**The densities of states near the Fermi level of crystals that contain silicon**

We calculated the densities of states near the Fermi level of 7 crystals that contain silicon with LDA in FLEUR MaX-R8.1, and the results are listed below. The structures used here come from an earlier relaxation with r2SCAN. The mean atomic mass is fixed by the formula, so it is not a calculated result like the rest.

| crystal | mean atomic mass (u) | DOS within 0.2 eV of the Fermi level (states/eV per atom) |
|---|---|---|
| VSi2 (Fddd) | 35.70 | 0.486 |
| TiSiGe (Fdd2) | 49.53 | 0.373 |
| Ni2Pd2Si3Ge (Pm) | 60.89 | 0.268 |
| NbWSi4 (Amm2) | 64.85 | 0.568 |
| PtSi2 (Pnnm) | 83.75 | 0.343 |
| HfSi (Pnma) | 103.29 | 0.234 |
| HfWSi (Ima2) | 130.14 | 0.525 |

The density of states near the Fermi level ranges from 0.234 states/eV per atom for HfSi up to 0.568 states/eV per atom for NbWSi4. Sorting by mean atomic mass leaves the density of states near the Fermi level scattered without a clear pattern.